# Crystals with the rutile structure: lattice parameter c and mean nearest-neighbour distance

The table lists the lattice parameter c and mean nearest-neighbour distance of 9 crystals with the rutile structure, calculated with SevenNet-0 in SevenNet 0.13.0.

| crystal | c (Å) | mean nearest-neighbour distance (Å) |
|---|---|---|
| TaO2 | 2.882 | 2.01 |
| NbO2 | 2.909 | 2.03 |
| MnO2 | 2.954 | 1.92 |
| VO2 | 2.956 | 1.94 |
| FeF2 | 3.325 | 2.06 |
| TeO2 | 3.426 | 2.19 |
| PdF2 | 3.483 | 2.14 |
| CaH2 | 3.618 | 2.24 |
| IrS2 | 3.743 | 2.31 |

IrS2 has the largest mean nearest-neighbour distance (2.31 Å) and MnO2 the smallest (1.92 Å). There is a tendency for the mean nearest-neighbour distance to be larger in crystals whose lattice parameter c is larger. The trend is broken by MnO2 and TaO2. With 2.954 Å, MnO2 has a larger lattice parameter c than TaO2 with 2.882 Å, but the mean nearest-neighbour distance of MnO2 (1.92 Å) is smaller than that of TaO2 (2.01 Å). The mean nearest-neighbour distance does not change monotonically along VO2 1.94 Å, NbO2 2.03 Å, TaO2 2.01 Å, although only one element is replaced by the members of its group.